The table lists the surface energy, band gap and electron affinity of 16 films that contain magnesium, calculated with PBE in Quantum ESPRESSO 7.5.

| crystal | crystal structure | film | surface energy (J/m²) | band gap (eV) | electron affinity (eV) |
|---|---|---|---|---|---|
| MgCu2O3(100) | Pmmn | 8.1 Å | 0.65 | 0.17 | 4.401 |
| CaMg2Bi2(11-20) | P-3m1 | 7.2 Å | 0.54 | 0.40 | 3.840 |
| Mg2SiSnN4(100) | I-4 | 4.7 Å | 1.52 | 0.73 | 3.655 |
| MgSnP2(110) | I-42d | 8.4 Å | 0.67 | 1.12 | 4.309 |
| MgGeN2(100) | Pna2_1 | 13.9 Å | 1.59 | 1.32 | 3.512 |
| MgSn2O3(010) | P2_1/m | 8.0 Å | 0.58 | 1.37 | 2.974 |
| MgZn4Te4Se(100) | Imm2 | 6.5 Å | 0.27 | 1.41 | 3.870 |
| MgGaInO4(11-20) | R3m | 5.1 Å | 1.12 | 1.51 | 4.291 |
| MgCd4Se5(11-20) | R3m | 6.5 Å | 0.32 | 1.62 | 4.087 |
| MgO(110) | rock salt | 6.0 Å | 2.11 | 1.96 | 2.775 |
| Mg2CdHgTe4(010) | Cm | 4.7 Å | 0.19 | 2.06 | 3.537 |
| Sr2MgWO6(100) | I4/m | 11.3 Å | 1.17 | 2.13 | 3.233 |
| CaMgC4(010) | Cm | 7.4 Å | 0.37 | 2.77 | 3.189 |
| Mg2SeS(11-20) | R3m | 10.3 Å | 0.48 | 2.80 | 3.320 |
| MgSiO3(100) | C2/m | 20.8 Å | 0.91 | 3.23 | 3.338 |
| SrMgF4(010) | Cmc2_1 | 22.1 Å | 0.36 | 6.36 | 1.593 |

SrMgF4(010) has the largest band gap, 6.36 eV, and MgCu2O3(100) the smallest, 0.17 eV. A larger electron affinity tends to go with a smaller band gap. One exception is Mg2CdHgTe4(010). Its electron affinity is larger than that of MgSn2O3(010), 3.537 eV against 2.974 eV, but its band gap is larger, 2.06 eV against 1.37 eV.